**How point defects in crystals that contain arsenic compare in density of states near the Fermi level and defect formation energy**

The density of states near the Fermi level and defect formation energy shown for these 7 point defects in crystals that contain arsenic are calculated values, obtained with PBE+D3(BJ) in VASP.

```
crystal     crystal structure                                            defect  DOS within 0.4 eV of the Fermi level (states/eV per atom)  defect formation energy (eV)
NbAs2                  I4/mmm                      Nb vacancy, cell of 26 atoms                                                      0.445                           2.6
ZrTiAs2Br2               P2/m                      Ti vacancy, cell of 23 atoms                                                      0.449                           1.4
PdAs2                  I4/mmm                 As interstitial, cell of 28 atoms                                                      0.400                           1.3
Sb4As3Br3                C2/m        Sb vacancy (site 2 of 2), cell of 39 atoms                                                      0.202                           0.7
As4P                       Cm  P-on-As antisite (site 8 of 8), cell of 30 atoms                                                      0.141                           0.1
As2TeC2                 P-3m1                       C vacancy, cell of 34 atoms                                                      0.232                          -1.4
MoAs2                  I4/mmm                      As vacancy, cell of 26 atoms                                                      0.580                          -1.4
```

Knowing the defect formation energy of a crystal here says little about its density of states near the Fermi level.

These are neutral defects. Their energies are calculated for atoms exchanged with the pure elements.